Each of the 9 crystals that contain iodine below appears with its Young's modulus and elastic constant C44. The values come from calculations with PET-OMat-S in UPET.

| crystal | structure | Young's modulus (GPa) | C44 (GPa) |
|---|---|---|---|
| SrZrPI | R3m | 57 | 21.74 |
| Li2IBr | P4/mmm | 34 | 16.25 |
| Cu2IBr | R3m | 33 | 9.90 |
| AgI | zinc blende | 15 | 8.58 |
| Ni2AsI | P-6m2 | 48 | 8.43 |
| Rb2InAuI6 | P4/mmm | 20 | 5.52 |
| Na3CrI6 | P-31c | 13 | 4.93 |
| Li2IBr | R3m | 14 | 3.95 |
| TlI | rock salt | 15 | 2.77 |

Crystals with a higher elastic constant C44 tend to have a higher Young's modulus as well. Compare Cu2IBr with Ni2AsI: the elastic constant C44 of Cu2IBr, 9.90 GPa, exceeds that of Ni2AsI, 8.43 GPa, yet the Young's modulus of Cu2IBr, 33 GPa, is lower than the 48 GPa of Ni2AsI. Of all entries, SrZrPI shows the highest Young's modulus (57 GPa), while Na3CrI6 shows the lowest (13 GPa).